For 11 films with (001) faces we computed the minimum direct gap, surface energy, electron affinity and mean nearest-neighbour distance at the LDA level in SIESTA. The results are given in the following table.

```
crystal	crystal structure	film	minimum direct gap (eV)	surface energy (J/m²)	electron affinity (eV)	mean nearest-neighbour distance (Å)
TiO2(001)	Pbcn	4.9 Å	2.435	1.37	4.7	1.80
Li2TiF6(001)	P4_2/mnm	8.9 Å	4.777	0.48	3.7	1.86
ZrTiO4(001)	I4_1/a	10.4 Å	3.134	1.45	4.4	1.87
MgGeO3(001)	Pnma	9.9 Å	1.831	1.68	5.2	1.90
SrWO4(001)	I4_1/a	8.9 Å	4.221	0.68	3.0	1.90
SnO2(001)	rutile	4.8 Å	0.508	2.39	6.1	1.98
HfSO(001)	P2_13	5.6 Å	2.598	1.64	3.4	2.08
MgO(001)	rock salt	8.4 Å	4.014	1.27	1.4	2.08
SrF2(001)	Pnma	7.4 Å	6.978	0.85	0.4	2.36
PbS(001)	rock salt	5.9 Å	1.553	0.32	3.0	2.68
NaCl(001)	rock salt	14.0 Å	5.234	0.28	1.4	2.73
```

For the mean nearest-neighbour distance, the range runs from 1.80 Å for TiO2(001) up to 2.73 Å for NaCl(001). As a rule of thumb for this table, the larger the electron affinity, the smaller the mean nearest-neighbour distance, although the trend is not strict. The trend does not hold for SnO2(001) and Li2TiF6(001). The electron affinity is 6.1 eV for SnO2(001) and 3.7 eV for Li2TiF6(001), while the mean nearest-neighbour distance is 1.98 Å for SnO2(001), which is larger than the 1.86 Å of Li2TiF6(001).